# Computed band gap, effective electron mass and effective hole mass for crystals of space group P-3m1 that contain oxygen

For 6 crystals of space group P-3m1 that contain oxygen, the table gives the band gap, effective electron mass and effective hole mass. These are calculated values, obtained with LDA in Quantum ESPRESSO. We took the structures as relaxed with PBEsol and did not relax them again.

```
crystal     band gap (eV)  electron mass (mₑ)  hole mass (mₑ)
Ba3SrTa2O9          3.367                0.74            1.56
Ba3Nb2PbO9          2.135                1.31            0.59
ScAl2InO6           2.899                0.45            1.56
Hf2TiO6             1.816                1.79            0.70
Y2O3                4.104                0.78            0.87
LaScAl2O6           3.550                0.42            1.65
```

The effective hole mass spans from 0.59 mₑ for Ba3Nb2PbO9 to 1.65 mₑ for LaScAl2O6. As a rule, the effective electron mass is smaller where the effective hole mass is larger, with some exceptions. Compare Hf2TiO6 and Ba3Nb2PbO9. The effective hole mass is larger for Hf2TiO6 (0.70 mₑ against 0.59 mₑ), but the effective electron mass of Hf2TiO6 is larger (1.79 mₑ against 1.31 mₑ), contrary to the trend.